Table of density, formation energy and volume per atom for 17 crystals of space group I4/mmm that contain selenium. The calculations were done in UPET with PET-OMAD-S. For the mean atomic mass, the formula is all we need, so it isn't a result of the calculations. Keep in mind that these calculations say nothing about whether every crystal here can actually be made. Some exist only on paper.

```
crystal	density (g/cm³)	formation energy (eV/atom)	mean atomic mass (u)	volume per atom (Å³)
KCu2Se2	5.2	-0.54	65	20.6
BaCu2Se2	6.8	-0.88	84	20.7
Zn3Te2Se	6.9	-0.23	88	21.4
MgPb2SeS2	6.7	-0.77	97	24.1
CdPb2SeS2	7.5	-0.51	112	24.6
Ge5Te4Se	6.4	-0.11	95	24.9
ZnPb3Se2S2	7.6	-0.44	114	24.9
AgTe2Se	7.3	-0.03	111	25.0
Cd5Te4Se	7.3	-0.29	115	26.1
SnPb4Se2S3	7.5	-0.51	120	26.4
Pb3SeS2	7.9	-0.54	127	26.6
Sn4Pb4TeSe3S4	7.0	-0.45	112	26.7
Sn2Pb2Se3S	7.1	-0.49	115	26.7
Sn3Te2Se	6.5	-0.33	115	29.5
Sn5Te4Se	6.5	-0.31	118	30.1
Pb3Te2Se	8.3	-0.41	159	31.9
Pb5Te4Se	8.3	-0.39	163	32.5
```

There is a general tendency for a higher mean atomic mass to come with a larger volume per atom. Cd5Te4Se and Sn4Pb4TeSe3S4 don't fit this. The mean atomic mass of Cd5Te4Se is higher (115 u vs. 112 u), but its volume per atom of 26.1 Å³ is smaller than the 26.7 Å³ of Sn4Pb4TeSe3S4. SnPb4Se2S3 and Sn3Te2Se are another exception: SnPb4Se2S3 has the higher mean atomic mass (120 u against 115 u), yet its volume per atom is smaller than that of Sn3Te2Se (26.4 Å³ against 29.5 Å³). On average, the volume per atom is 27.6 Å³ for the 9 crystals that contain tellurium and 24.3 Å³ for the others. Of all crystals in the table, Pb5Te4Se has the largest volume per atom (32.5 Å³) and KCu2Se2 the smallest volume per atom (20.6 Å³).